The table lists 6 crystals that contain beryllium with their energy of the first bright exciton and refractive index at 589 nm with excitons, calculated with HSE06+BSE in VASP 6.6.1. The crystal structures had been relaxed beforehand with r2SCAN. Unlike the other columns, the mean atomic mass is fixed by the formula.

```
crystal,structure,first bright exciton (eV),mean atomic mass (u),"refractive index at 589 nm, with excitons"
Na2BeSnS4,I-4,3.1,38,2.404
BeO,wurtzite,8.7,13,1.785
BeO,rock salt,9.8,13,1.947
Li2BeSnS4,I-4,3.3,34,2.420
BeO,P4_2/mnm,8.6,13,1.741
BeO,zinc blende,8.8,13,1.822
```

The refractive index at 589 nm with excitons and the mean atomic mass tend to increase together. An exception is Li2BeSnS4: its refractive index at 589 nm with excitons is higher than that of Na2BeSnS4 (2.420 against 2.404), yet its mean atomic mass is lower (34 u against 38 u). The refractive index at 589 nm with excitons of Li2BeSnS4, 2.420, is the highest refractive index at 589 nm with excitons in the table. At the other end stands BeO (P4_2/mnm) with 1.741.